This record gives calculated density, band gap and volume per atom for 17 crystals that contain bismuth. The calculations were run in VASP with r2SCAN+D4. No calculation was needed for the mean atomic mass, which followed from the formula.

| crystal | density (g/cm³) | mean atomic mass (u) | band gap (eV) | volume per atom (Å³) |
|---|---|---|---|---|
| InTl2Bi3 (P4/mmm) | 10.33 | 192 | 0.0 | 30.81 |
| InAu2Bi3 (P4/mmm) | 12.36 | 189 | 0.0 | 25.44 |
| CsBi2 (cubic Laves) | 7.91 | 184 | 0.0 | 38.55 |
| GdBi (rock salt) | 9.45 | 183 | 0.0 | 32.18 |
| Bi2Te (P-3m1) | 8.71 | 182 | 0.0 | 34.66 |
| BiTe (P-3m1) | 7.96 | 168 | 0.0 | 35.10 |
| RbBi2 (cubic Laves) | 7.55 | 168 | 0.0 | 36.90 |
| Bi2Te2Se (R-3m) | 7.51 | 150 | 0.6 | 33.27 |
| GaBi (zinc blende) | 7.32 | 139 | 0.0 | 31.63 |
| BiSb3Te6 (Pm) | 6.61 | 134 | 0.4 | 33.67 |
| BiSI (Pnma) | 6.48 | 123 | 2.1 | 31.45 |
| BiSBr (Pnma) | 6.42 | 107 | 2.3 | 27.66 |
| BiS2 (Pa-3) | 6.01 | 91 | 0.0 | 25.14 |
| AlGa3BiAs3 (Amm2) | 5.64 | 84 | 0.0 | 24.66 |
| CsBiO3 (cubic perovskite) | 7.98 | 78 | 0.0 | 16.22 |
| CsKBi2O6 (Fm-3m) | 7.34 | 69 | 0.0 | 15.52 |
| Li5BiO (F-43m) | 3.54 | 37 | 0.5 | 17.38 |

In most cases, the crystals with the larger volume per atom also showed the higher mean atomic mass. BiSb3Te6 and InAu2Bi3 went against this trend. BiSb3Te6 had the larger volume per atom of the two (33.67 Å³ against 25.44 Å³), yet its mean atomic mass was lower: 134 u against 189 u.